## Calculated band gaps for crystals of space group Ibam

We ran PBE calculations in VASP 6.6.1 for 6 crystals of space group Ibam, and the table shows the resulting band gaps. No calculation was needed for the mean atomic mass, because it is set by the formula of each crystal.

```json
[
  {"crystal": "BeTe2", "mean atomic mass (u)": 88.1, "band gap (eV)": 0.22},
  {"crystal": "In2CdO2", "mean atomic mass (u)": 74.8, "band gap (eV)": 0.32},
  {"crystal": "BeSe2", "mean atomic mass (u)": 55.7, "band gap (eV)": 0.67},
  {"crystal": "ZnSe2", "mean atomic mass (u)": 74.4, "band gap (eV)": 0.85},
  {"crystal": "Rb3YP2", "mean atomic mass (u)": 67.9, "band gap (eV)": 0.99},
  {"crystal": "SiS2", "mean atomic mass (u)": 30.7, "band gap (eV)": 3.11}
]
```

- As a rule of thumb for this set, the larger the band gap, the lower the mean atomic mass, with some exceptions.
- The trend does not hold for ZnSe2 and BeSe2. ZnSe2 has a larger band gap than BeSe2 (0.85 eV and 0.67 eV). Its mean atomic mass of 74.4 u is still higher than the 55.7 u of BeSe2.
- The band gap spans from 0.22 eV for BeTe2 up to 3.11 eV for SiS2.